Effective hole mass, band gap and effective electron mass in crystals that contain selenium, computed values

For 6 crystals that contain selenium, effective hole mass, band gap and effective electron mass were computed using GLLB-SC in GPAW 26.7.0, and the results are collected below. All calculations start from structures relaxed with PBEsol. No calculation lies behind the mean atomic mass. It is fixed by the composition in the formula.

```json
[
  {"crystal": "Hf3SnSe8", "structure": "P-4", "hole mass (mₑ)": 1.50, "band gap (eV)": 2.45, "electron mass (mₑ)": 0.645, "mean atomic mass (u)": 107.16},
  {"crystal": "Mg3HgSeS3", "structure": "P3m1", "hole mass (mₑ)": 0.52, "band gap (eV)": 2.55, "electron mass (mₑ)": 0.245, "mean atomic mass (u)": 56.08},
  {"crystal": "Mg5Cd3Se8", "structure": "P222", "hole mass (mₑ)": 0.50, "band gap (eV)": 3.36, "electron mass (mₑ)": 0.201, "mean atomic mass (u)": 68.16},
  {"crystal": "MgPbSeS", "structure": "R3m", "hole mass (mₑ)": 0.35, "band gap (eV)": 1.57, "electron mass (mₑ)": 0.310, "mean atomic mass (u)": 85.63},
  {"crystal": "Cd3HgSeS3", "structure": "Pm", "hole mass (mₑ)": 0.29, "band gap (eV)": 1.31, "electron mass (mₑ)": 0.115, "mean atomic mass (u)": 89.12},
  {"crystal": "CdSe", "structure": "wurtzite", "hole mass (mₑ)": 0.26, "band gap (eV)": 1.52, "electron mass (mₑ)": 0.101, "mean atomic mass (u)": 95.69}
]
```

Broadly, where the band gap is larger, the effective hole mass is larger too. Mg5Cd3Se8 and Hf3SnSe8 go against this: Mg5Cd3Se8 has the larger band gap (3.36 eV against 2.45 eV), yet its effective hole mass is smaller, 0.50 mₑ against 1.50 mₑ.